Below are volume per atom and density of 16 crystals that contain tin. We calculated them with SevenNet at the SevenNet-0+D3(BJ) level. The mean atomic mass follows directly from each formula.

| crystal | structure | volume per atom (Å³) | density (g/cm³) | mean atomic mass (u) |
|---|---|---|---|---|
| MgSnP2 | I-42d | 24.643 | 3.45 | 51.2 |
| Sr2HfSnO6 | I4/m | 13.579 | 6.95 | 56.8 |
| PtSnSe2S2 | C2/m | 21.973 | 6.75 | 89.3 |
| MgCdSn2O6 | R3 | 12.315 | 6.34 | 47.0 |
| Zr2SiSnO8 | Imm2 | 11.575 | 5.47 | 38.1 |
| Hf2SiSnO8 | I-4m2 | 11.997 | 7.29 | 52.6 |
| ZrSn2PbO8 | Cmm2 | 13.046 | 7.04 | 55.3 |
| ZnSnO2 | Cm | 16.076 | 5.58 | 54.0 |
| SnO2 | P3_121 | 15.797 | 5.28 | 50.2 |
| Ti2SiSnO8 | Imm2 | 10.258 | 5.00 | 30.9 |
| ZrSnSe3S | Cm | 24.098 | 5.50 | 79.8 |
| Rb2SnBr6 | Fm-3m | 33.483 | 4.24 | 85.5 |
| NbCoSn | half-Heusler | 17.257 | 8.68 | 90.2 |
| Mg2Sn3O5 | R3m | 15.430 | 5.22 | 48.5 |
| Zr2PtSnS8 | C2/m | 20.562 | 5.07 | 62.7 |
| Sn2Se3S | C2/m | 24.232 | 5.78 | 84.4 |

Crystals with a larger volume per atom mostly have a higher mean atomic mass as well. MgSnP2 and NbCoSn go against this tendency. MgSnP2 has the larger volume per atom (24.643 Å³ against 17.257 Å³), but its mean atomic mass is lower (51.2 u against 90.2 u). The largest volume per atom in the table belongs to Rb2SnBr6, at 33.483 Å³. The smallest belongs to Ti2SiSnO8, at 10.258 Å³.